## Crystals of two elements: computed minimum direct gap, density and volume per atom

Calculations with revPBE+D3(BJ) in Quantum ESPRESSO were carried out for 13 crystals of two elements, and the resulting minimum direct gap, density and volume per atom are collected in the table. The column with the mean atomic mass is derived from the formula, not from the calculated results.

```json
[
  {"crystal": "AlN", "structure": "wurtzite", "minimum direct gap (eV)": 4.4, "density (g/cm³)": 3.302, "volume per atom (Å³)": 10.305, "mean atomic mass (u)": 20.49},
  {"crystal": "Mg2Si", "structure": "antifluorite", "minimum direct gap (eV)": 2.2, "density (g/cm³)": 2.114, "volume per atom (Å³)": 20.079, "mean atomic mass (u)": 25.56},
  {"crystal": "GeO2", "structure": "rutile", "minimum direct gap (eV)": 1.6, "density (g/cm³)": 6.058, "volume per atom (Å³)": 9.560, "mean atomic mass (u)": 34.88},
  {"crystal": "NaBr", "structure": "rock salt", "minimum direct gap (eV)": 4.5, "density (g/cm³)": 3.330, "volume per atom (Å³)": 25.655, "mean atomic mass (u)": 51.45},
  {"crystal": "CdCl2", "structure": "P4_2/nmc", "minimum direct gap (eV)": 2.8, "density (g/cm³)": 4.045, "volume per atom (Å³)": 25.087, "mean atomic mass (u)": 61.10},
  {"crystal": "BeTe", "structure": "wurtzite", "minimum direct gap (eV)": 2.9, "density (g/cm³)": 5.317, "volume per atom (Å³)": 21.332, "mean atomic mass (u)": 68.31},
  {"crystal": "MgTe", "structure": "wurtzite", "minimum direct gap (eV)": 2.8, "density (g/cm³)": 3.903, "volume per atom (Å³)": 32.313, "mean atomic mass (u)": 75.95},
  {"crystal": "MgTe", "structure": "zinc blende", "minimum direct gap (eV)": 2.8, "density (g/cm³)": 3.907, "volume per atom (Å³)": 32.283, "mean atomic mass (u)": 75.95},
  {"crystal": "AgBr", "structure": "rock salt", "minimum direct gap (eV)": 2.8, "density (g/cm³)": 6.685, "volume per atom (Å³)": 23.321, "mean atomic mass (u)": 93.89},
  {"crystal": "CdSe", "structure": "zinc blende", "minimum direct gap (eV)": 0.7, "density (g/cm³)": 5.612, "volume per atom (Å³)": 28.316, "mean atomic mass (u)": 95.69},
  {"crystal": "CdTe", "structure": "wurtzite", "minimum direct gap (eV)": 0.9, "density (g/cm³)": 5.806, "volume per atom (Å³)": 34.323, "mean atomic mass (u)": 120.00},
  {"crystal": "Bi2Se3", "structure": "R-3m", "minimum direct gap (eV)": 0.1, "density (g/cm³)": 7.923, "volume per atom (Å³)": 27.449, "mean atomic mass (u)": 130.97},
  {"crystal": "Bi2Te3", "structure": "R-3m", "minimum direct gap (eV)": 0.3, "density (g/cm³)": 8.144, "volume per atom (Å³)": 32.654, "mean atomic mass (u)": 160.15}
]
```

Of all entries, CdTe has the largest volume per atom, at 34.323 Å³, while GeO2 has the smallest volume per atom, at 9.560 Å³. On the whole, mean atomic mass increases along with volume per atom: where the volume per atom is larger, the mean atomic mass is usually higher too. Exceptions exist, such as MgTe (wurtzite) compared with Bi2Se3. The volume per atom of MgTe (wurtzite) (32.313 Å³) is larger than that of Bi2Se3 (27.449 Å³), but its mean atomic mass (75.95 u) is lower than 130.97 u. Similar volume per atom does not mean similar mean atomic mass here: MgTe (wurtzite) and Bi2Te3 are at 32.313 Å³ and 32.654 Å³ in volume per atom, but at 75.95 u and 160.15 u in mean atomic mass.